For 8 crystals of space group P2_1/m that contain oxygen, the table gives the band gap on the k-point mesh and volume per atom. These are calculated values, obtained with PBE+U in VASP. A gap below 0.1 eV counts as zero. Only the mean atomic mass is not a calculated result. It is obtained from the chemical formula.

| crystal | mean atomic mass (u) | gap on the k-point mesh (eV) | volume per atom (Å³) |
|---|---|---|---|
| Cs2Fe2Te2O7 | 57.3 | 2.22 | 23.2 |
| VTeO3F | 40.9 | 2.14 | 14.2 |
| V3AuO8 | 39.8 | 0.49 | 13.1 |
| Ca2Cr3CdO9 | 32.8 | 0.00 | 11.0 |
| Ca2NbNiO6 | 32.8 | 0.00 | 11.9 |
| SrV3O8 | 30.7 | 1.92 | 13.7 |
| Ca2MnCr3O9 | 29.0 | 0.00 | 10.7 |
| MnNiP2O8 | 25.3 | 0.35 | 11.2 |

On the whole, a larger volume per atom goes with a larger band gap on the k-point mesh, but not in every case. One exception is Ca2NbNiO6, with a volume per atom of 11.9 Å³ and a band gap on the k-point mesh of 0.00 eV, compared with MnNiP2O8, with a volume per atom of 11.2 Å³ and a band gap on the k-point mesh of 0.35 eV. Its volume per atom is larger, but its band gap on the k-point mesh is smaller. Taking only the 3 crystals that contain calcium, the mean band gap on the k-point mesh is 0.00 eV. The remaining crystals average 1.42 eV.